For 15 films that contain oxygen, the ionisation energy, electron affinity and minimum direct gap were calculated with PBE+D3 using CP2K. The results are given in the table below. Structural relaxation had been carried out beforehand with PBEsol, and those structures were used without change.

```
crystal,crystal structure,film,ionisation energy (eV),electron affinity (eV),minimum direct gap (eV)
SnO2(010),Pbca,4.8 Å,8.4,5.975,2.454
GeO2(0001),P3_221,9.5 Å,8.2,4.791,3.498
SiO2(100),I4_1/amd,3.5 Å,8.0,3.058,5.148
SiGeO4(010),Pc,10.2 Å,8.0,4.472,3.653
CdSO4(100),Pmn2_1,13.0 Å,7.7,4.646,3.427
AlGaO3(100),C2/m,17.5 Å,6.9,3.695,3.175
CdSnO3(0001),R-3,15.0 Å,6.5,4.997,1.533
MgSiO3(001),C2/c,9.8 Å,6.3,3.353,3.071
GaInO3(0001),R-3,14.1 Å,6.3,4.473,1.778
AlInCdO4(11-20),R3m,6.6 Å,6.2,4.794,1.444
CdO(11-20),wurtzite,5.5 Å,5.8,4.854,0.943
MgZnO2(010),Cm,6.5 Å,5.8,3.672,2.099
Cu2O(111),Pn-3m,7.3 Å,4.9,4.309,0.622
LaAgO2(11-20),R-3m,5.7 Å,3.8,1.647,2.206
CaMg3Zn2O6(10-10),–,"10 Å, Ca at the surface",2.9,2.333,0.566
```

Among these crystals, the minimum direct gap reached its maximum of 5.148 eV for SiO2(100) and its minimum of 0.566 eV for CaMg3Zn2O6(10-10). In most cases, a higher ionisation energy was accompanied by a larger minimum direct gap. The trend was broken by AlInCdO4(11-20) and LaAgO2(11-20): although the ionisation energy was higher for AlInCdO4(11-20) (6.2 eV) than for LaAgO2(11-20) (3.8 eV), the minimum direct gap of AlInCdO4(11-20) was smaller, at 1.444 eV against 2.206 eV. For the 3 crystals that contain silicon, the minimum direct gap averaged 3.957 eV. The other crystals averaged 1.979 eV.